Listed here are 16 crystals of four elements and their volume per atom and effective hole mass, each value calculated by the unnamed code with PBE. PBE usually gives volumes slightly larger than measured, and so densities slightly too low. Whether each crystal can be made is not shown by calculations of this kind, and some are known only on paper.

```
crystal	volume per atom (Å³)	hole mass (mₑ)
GaCuSeS (Cc)	20.8	0.205
Al2GaInN4 (Cm)	12.2	0.635
Sr3Li4PbN4 (I-42m)	18.0	2.302
Sc6Al3GaN10 (Amm2)	10.6	0.326
CsPbI2Br (P4/mmm)	49.2	0.162
Cd6TeSe2S3 (P31m)	28.8	0.213
MgZn4CdO6 (P3m1)	13.0	0.515
Al12SbAs9P2 (Pm)	23.5	0.259
HfTi2Ge3O9 (P4mm)	13.5	0.801
Ga4In4AsP7 (Pm)	23.9	0.126
ZrHf2SnO8 (I-42m)	11.6	1.598
Al7Sb3As3P (P1)	25.7	0.225
Y2ScIn3N6 (Pm)	15.6	0.681
Mg2ZnCdO4 (Cm)	13.3	0.841
ScBiSeO2 (Cmcm)	17.4	0.485
AlGa3B2P6 (Cm)	17.5	0.268
```

Volume per atom spans from 10.6 Å³ for Sc6Al3GaN10 to 49.2 Å³ for CsPbI2Br. Effective hole mass tends to be smaller where volume per atom is larger. Compare Sr3Li4PbN4 and Sc6Al3GaN10. Sr3Li4PbN4 has a larger volume per atom (18.0 Å³ vs 10.6 Å³), but its effective hole mass is larger: 2.302 mₑ vs 0.326 mₑ. For the 5 crystals that contain oxygen, mean volume per atom is 13.8 Å³. For all others it is 22.3 Å³.